This table holds calculated maximum zone-centre phonon frequency without LO shift, formation energy and elastic constant C11 for 12 crystals that contain boron. The calculations were done in MACE at the MACE-MPA-0 level.

```
crystal    structure  max. phonon at Γ, no LO shift (cm⁻¹)  formation energy (eV/atom)  C11 (GPa)
LaNdB4C4        P4/m                               1316.18                     -0.4850     454.15
Al2B4PN5        P3m1                               1125.14                     -0.6810     447.45
CaB6           Pm-3m                               1257.08                     -0.4202     342.76
GeB4            R-3m                                775.87                      0.2869     302.27
BSbN2            R3m                                848.43                      0.3171     296.41
LaNi3B2       P6/mmm                                494.45                     -0.3670     286.89
Al2GaBN4        P3m1                               1022.17                     -0.8898     230.79
In3BN4         P-43m                                653.89                     -0.0111     224.19
ScIn6BN8       P-42m                                696.08                     -0.1732     158.92
LaGa2BO6         R32                                917.06                     -2.1667     141.67
AlGaB2As4      P-42m                                400.97                     -0.0147     104.30
ScBAsP           R3m                                516.51                     -0.2669      80.76
```

The elastic constant C11 ranges from 80.76 GPa for ScBAsP to 454.15 GPa for LaNdB4C4. If one sorts the crystals by elastic constant C11, the maximum zone-centre phonon frequency without LO shift mostly increases along with it: a higher elastic constant C11 tends to come with a higher maximum zone-centre phonon frequency without LO shift. Compare LaNi3B2 with LaGa2BO6. The elastic constant C11 of LaNi3B2 is higher (286.89 GPa against 141.67 GPa), while its maximum zone-centre phonon frequency without LO shift is lower (494.45 cm⁻¹ against 917.06 cm⁻¹), contrary to the tendency. Averaged over the 3 crystals that contain gallium, the elastic constant C11 is 158.92 GPa. The remaining crystals give a mean of 288.20 GPa. Keep in mind that such calculations cannot tell us whether every one of these crystals can actually be made. Some are known only on paper.